Crystals of space group C2: effective electron mass, effective hole mass and volume per atom

Here we give the effective electron mass, effective hole mass and volume per atom of 8 crystals of space group C2. The values come from PBEsol calculations in GPAW 26.7.0. Note one point about the mean atomic mass. It is taken from the formula, not calculated.

| crystal | mean atomic mass (u) | electron mass (mₑ) | hole mass (mₑ) | volume per atom (Å³) |
|---|---|---|---|---|
| AlGa3InAs5 | 72.56 | 0.031 | 0.1 | 23.951 |
| AlIn3Hg2Te8 | 128.10 | 0.077 | 0.1 | 33.739 |
| YScSi2O7 | 27.46 | 1.876 | 2.4 | 12.150 |
| Al2In2Se3S3 | 61.67 | 0.088 | 0.6 | 21.114 |
| Te8O | 115.20 | 0.171 | 0.8 | 28.863 |
| LiZnPTe2Se2 | 73.78 | 0.674 | 0.6 | 27.020 |
| ZrTiO4 | 33.85 | 1.160 | 1.3 | 12.767 |
| LaYTa2O8 | 59.81 | 1.341 | 2.1 | 12.799 |

The volume per atom ranges from 12.150 Å³ for YScSi2O7 to 33.739 Å³ for AlIn3Hg2Te8. Sorted by mean atomic mass, the crystals stand in exactly the same order as sorted by volume per atom. There is no exception.